Calculated band gap, electron affinity and ionisation energy of films with (010) faces

Below are calculated values of band gap, electron affinity and ionisation energy for 12 films with (010) faces. The calculations used LDA in CP2K. The crystal structures had been relaxed with PBE before these calculations.

| crystal | crystal structure | film | band gap (eV) | electron affinity (eV) | ionisation energy (eV) |
|---|---|---|---|---|---|
| SiO2(010) | Cc | 4.4 Å | 5.9 | 2.80 | 8.73 |
| Ge2N2O(010) | Cmc2_1 | 11.7 Å | 1.7 | 5.16 | 6.88 |
| Cd5Te3Se2(010) | Cm | 6.9 Å | 1.4 | 4.20 | 5.60 |
| In2Te2S(010) | Cm | 6.4 Å | 1.1 | 4.29 | 5.40 |
| MgCd3O4(010) | Cm | 5.3 Å | 1.1 | 4.95 | 6.03 |
| GeSnN2(010) | Ima2 | 3.9 Å | 1.0 | 4.25 | 5.24 |
| BiSbTe2S(010) | C2/m | 8.4 Å | 0.8 | 4.29 | 5.12 |
| Si2GeC(010) | Cm | 3.4 Å | 0.8 | 4.16 | 4.98 |
| CdSn2Te2Se(010) | P2_1/m | 4.4 Å | 0.8 | 4.40 | 5.21 |
| K2NaAlAs2(010) | Ibam | 15.1 Å | 0.7 | 1.48 | 2.22 |
| SiGe2Pb(010) | Cm | 4.2 Å | 0.4 | 4.36 | 4.79 |
| GaInAs2(010) | Cm | 6.3 Å | 0.4 | 4.65 | 5.06 |

No clear link between ionisation energy and electron affinity appears here.